## The band gap and effective electron mass of crystals that contain lithium

We consider here 6 crystals that contain lithium, whose band gap and effective electron mass were computed with rSCAN in VASP and are listed in the table that follows. The calculations start from structures that had been relaxed with PBE. The column giving the mean atomic mass is derived from the formula, not from the calculations.

| crystal | band gap (eV) | mean atomic mass (u) | electron mass (mₑ) |
|---|---|---|---|
| LiCuCl2 (P4/mmm) | 0.981 | 35 | 0.3 |
| Li2PtP2O7 (Imma) | 1.351 | 32 | 3.2 |
| Li4GeS3O (Cmc2_1) | 2.182 | 24 | 0.8 |
| Li4GeS2O2 (Cmcm) | 2.276 | 22 | 0.7 |
| Li4GeS4 (Cmcm) | 2.368 | 25 | 0.7 |
| Li8Ge2SO7 (Pm) | 3.343 | 19 | 0.6 |

Within this table, the effective electron mass and the band gap show no clear relation to one another.